For 12 films that contain boron, the table gives the minimum direct gap, surface energy and ionisation energy that VASP yields at the PBE level.

| crystal | crystal structure | film | minimum direct gap (eV) | surface energy (J/m²) | ionisation energy (eV) |
|---|---|---|---|---|---|
| InBSbP(11-20) | P3m1 | 3.9 Å | 0.958 | 0.36 | 5.130 |
| LiBC5(010) | Amm2 | 7.6 Å | 1.601 | 3.14 | 5.270 |
| GaBSb2(11-20) | R3m | 8.1 Å | 0.657 | 0.39 | 4.609 |
| KBH4(110) | F-43m | 7.1 Å | 5.002 | 0.21 | 6.339 |
| Ga3B2SbAs4(11-20) | R3m | 3.9 Å | 1.363 | 0.20 | 5.256 |
| AlB2N3(100) | Imm2 | 6.8 Å | 2.457 | 1.72 | 5.519 |
| InB2Sb3(100) | Imm2 | 7.9 Å | 0.278 | 0.49 | 4.566 |
| B2AsN(010) | C2/m | 6.6 Å | 0.291 | 0.34 | 4.968 |
| NbBO4(110) | I4_1/amd | 6.7 Å | 2.812 | 1.19 | 7.847 |
| BN(110) | zinc blende | 9.0 Å | 2.697 | 2.78 | 6.649 |
| InBBiAs(11-20) | R3m | 8.3 Å | 0.516 | 0.33 | 4.434 |
| B2PN(11-20) | R3m | 8.7 Å | 1.005 | 0.39 | 4.847 |

Where the ionisation energy is higher, the minimum direct gap is usually larger too. An exception is B2AsN(010), whose ionisation energy of 4.968 eV is higher than that of GaBSb2(11-20) (4.609 eV), while its minimum direct gap, 0.291 eV, is smaller than that of GaBSb2(11-20), 0.657 eV.